This page collects 9 crystals of space group P3m1 together with their elastic constant C44 and basal-plane phonon-limited resistivity at 300 K, which we calculated with PBEsol using the unnamed code.

| crystal | C44 (GPa) | basal-plane phonon-limited resistivity at 300 K (μΩ cm) |
|---|---|---|
| Al3CuAg | 28.3 | 11 |
| AgRhIr2 | 63.4 | 8 |
| Pt2RhIr | 74.1 | 11 |
| WMoGeC | 214.1 | 30 |
| HfTi2CN2 | 208.8 | 21 |
| AlCuPt2 | 59.0 | 5 |
| Al3NiAg | 71.5 | 6 |
| TiVMo2N4 | 237.2 | 43 |
| HfTiWC3 | 233.7 | 75 |

The elastic constant C44 ranges from 28.3 GPa for Al3CuAg up to 237.2 GPa for TiVMo2N4. Sorting the table by elastic constant C44 shows the basal-plane phonon-limited resistivity at 300 K mostly rising with it, so crystals with a higher elastic constant C44 usually have a higher basal-plane phonon-limited resistivity at 300 K. Al3NiAg and Al3CuAg break the pattern: Al3NiAg has the higher elastic constant C44 of the two (71.5 GPa versus 28.3 GPa), and still its basal-plane phonon-limited resistivity at 300 K (6 μΩ cm) is lower than that of Al3CuAg (11 μΩ cm). Taken as a group, the 3 crystals that contain titanium have a mean elastic constant C44 of 226.6 GPa, the others one of 85.1 GPa.